For 12 crystals that contain antimony, the density, formation energy and mean nearest-neighbour distance were calculated with SevenNet-0. The calculations were run in SevenNet 0.13.0, and the results are collected in the table below. Mean atomic masses are taken from the formula of each crystal.

```
crystal        structure  density (g/cm³)  mean atomic mass (u)  formation energy (eV/atom)  mean nearest-neighbour distance (Å)
Al2Ga3InSb6           C2            6.161                    92                      0.0508                               2.8663
ScBiSb2Te4Se2         Pm            5.977                   117                     −0.5050                               2.8582
Ba3Cd2Sb4           C2/m            5.686                   125                     −0.8197                               3.1417
In6Sb2AsP3          P31m            5.047                    92                     −0.1512                               2.6365
LuSbAs                C2            8.480                   124                     −0.7404                               2.8204
NbSbO4              Cmmm            5.551                    46                     −1.9222                               2.0592
Al6SbAs4P             Cm            3.547                    51                     −0.4546                               2.4509
CuSbTe2             R-3m            7.046                   110                     −0.0517                               2.8953
Ga4InSb2P3            Cm            4.849                    73                     −0.2341                               2.4585
Al2Ga3Sb5            R3m            4.797                    87                     −0.1605                               2.6929
Nb6BiSb             Pm-3            9.621                   111                     −0.0698                               2.7031
In3TlSb4            P3m1            5.779                   129                     −0.0628                               2.8705
```

The mean nearest-neighbour distance and the mean atomic mass tend to increase together. The tendency does not hold for CuSbTe2 and LuSbAs: CuSbTe2 has the larger mean nearest-neighbour distance, 2.8953 Å against 2.8204 Å, but a lower mean atomic mass, 110 u against 124 u. Not all of these crystals are necessarily possible to make. Calculations of this kind cannot show this, and some crystals exist only on paper.